Values of lattice parameter a, minimum optical phonon frequency, Young's modulus and density of states near the Fermi level for crystals with the Heusler structure

Calculations with PBEsol in GPAW 26.7.0 gave lattice parameter a, minimum optical phonon frequency, Young's modulus and density of states near the Fermi level for 8 crystals with the Heusler structure. The table collects the results.

```json
[
  {"crystal": "AlRu2W", "a (Å)": 6.07, "min. optical phonon at Γ (cm⁻¹)": 148.0, "Young's modulus (GPa)": 161.4, "DOS within 0.2 eV of the Fermi level (states/eV per atom)": 0.98},
  {"crystal": "LiMg2Pt", "a (Å)": 6.37, "min. optical phonon at Γ (cm⁻¹)": 162.2, "Young's modulus (GPa)": 95.0, "DOS within 0.2 eV of the Fermi level (states/eV per atom)": 0.37},
  {"crystal": "LiCd2Pt", "a (Å)": 6.44, "min. optical phonon at Γ (cm⁻¹)": 127.9, "Young's modulus (GPa)": 76.2, "DOS within 0.2 eV of the Fermi level (states/eV per atom)": 0.32},
  {"crystal": "Zn2AgAu", "a (Å)": 6.24, "min. optical phonon at Γ (cm⁻¹)": 101.3, "Young's modulus (GPa)": 76.8, "DOS within 0.2 eV of the Fermi level (states/eV per atom)": 0.23},
  {"crystal": "Li2AgSn", "a (Å)": 6.43, "min. optical phonon at Γ (cm⁻¹)": 82.5, "Young's modulus (GPa)": 50.1, "DOS within 0.2 eV of the Fermi level (states/eV per atom)": 0.29},
  {"crystal": "LiAl2Rh", "a (Å)": 6.00, "min. optical phonon at Γ (cm⁻¹)": 211.6, "Young's modulus (GPa)": 161.8, "DOS within 0.2 eV of the Fermi level (states/eV per atom)": 0.37},
  {"crystal": "LiGaAg2", "a (Å)": 6.25, "min. optical phonon at Γ (cm⁻¹)": 102.4, "Young's modulus (GPa)": 84.2, "DOS within 0.2 eV of the Fermi level (states/eV per atom)": 0.27},
  {"crystal": "LiPd2Sn", "a (Å)": 6.26, "min. optical phonon at Γ (cm⁻¹)": 120.0, "Young's modulus (GPa)": 70.8, "DOS within 0.2 eV of the Fermi level (states/eV per atom)": 0.40}
]
```

Crystals with a higher minimum optical phonon frequency mostly have a higher Young's modulus as well. The rule has exceptions. Compare LiCd2Pt with LiGaAg2. The minimum optical phonon frequency of LiCd2Pt is higher: 127.9 cm⁻¹ against 102.4 cm⁻¹. The Young's modulus of LiCd2Pt is lower: 76.2 GPa against 84.2 GPa. The 3 crystals that contain silver have a mean Young's modulus of 70.4 GPa. For the others the mean is 113.0 GPa. At 161.8 GPa, LiAl2Rh has the highest Young's modulus in the table. At the other end stands Li2AgSn, with 50.1 GPa.